For 6 films that contain fluorine, the ionisation energy, electron affinity and minimum direct gap have been calculated with PBEsol, using VASP 6.6.1. The results are collected in the table below.

| crystal | crystal structure | film | ionisation energy (eV) | electron affinity (eV) | minimum direct gap (eV) |
|---|---|---|---|---|---|
| LuF3(0001) | P-3c1 | 10.3 Å | 8.9 | 1.935 | 7.03 |
| Mg3H2Cl2F2(100) | – | 7 Å, F at the surface | 6.6 | 2.034 | 4.61 |
| BaZnF4(110) | Cmc2_1 | 8.0 Å | 6.1 | 1.648 | 4.48 |
| SrCdF4(11-20) | R-3m | 5.9 Å | 6.5 | 2.617 | 4.11 |
| Zr3Si3H2N6F4(010) | – | 7 Å, H at the surface | 5.6 | 3.131 | 2.57 |
| LiAgF2(11-20) | P6_3/mmc | 5.9 Å | 6.2 | 4.399 | 1.81 |

The minimum direct gap ranges from 1.81 eV for LiAgF2(11-20) to 7.03 eV for LuF3(0001). Crystals with a larger electron affinity tend to have a smaller minimum direct gap, although the relation is not strict. One departure from the trend concerns LuF3(0001) and BaZnF4(110). With an electron affinity of 1.935 eV, LuF3(0001) lies above BaZnF4(110) at 1.648 eV, but its minimum direct gap, 7.03 eV, is larger than that of BaZnF4(110), 4.48 eV.